# Table of density and volume per atom for crystals of space group Pm-3m that contain silicon

Here you find 8 crystals of space group Pm-3m that contain silicon with their density and volume per atom, each calculated with PBE in GPAW 26.7.0.

| crystal | density (g/cm³) | volume per atom (Å³) |
|---|---|---|
| CaLi2Si | 1.7 | 20.2 |
| SiGe3C4 | 6.1 | 10.0 |
| CoNi3Si8 | 4.8 | 13.2 |
| ZnNi3Si | 6.1 | 14.7 |
| Co3NiSi8 | 4.9 | 13.0 |
| Si | 2.9 | 16.3 |
| ScSi4Sn3 | 4.8 | 22.3 |
| Ca3SiO | 2.6 | 21.1 |

- Split the table into the 3 crystals that contain nickel and the rest. The mean density is 5.3 g/cm³ in the first group and 3.6 g/cm³ in the second.
- In general, a larger volume per atom goes with a lower density in this table.
- ScSi4Sn3 does not fit this tendency: its volume per atom is larger than that of CaLi2Si (22.3 Å³ against 20.2 Å³), yet its density is higher, 4.8 g/cm³ against 1.7 g/cm³.
- ScSi4Sn3 is denser than CaLi2Si even though its atoms take up more room. The reason is the mean atomic mass, which is 64.18 u for ScSi4Sn3 and 20.51 u for CaLi2Si.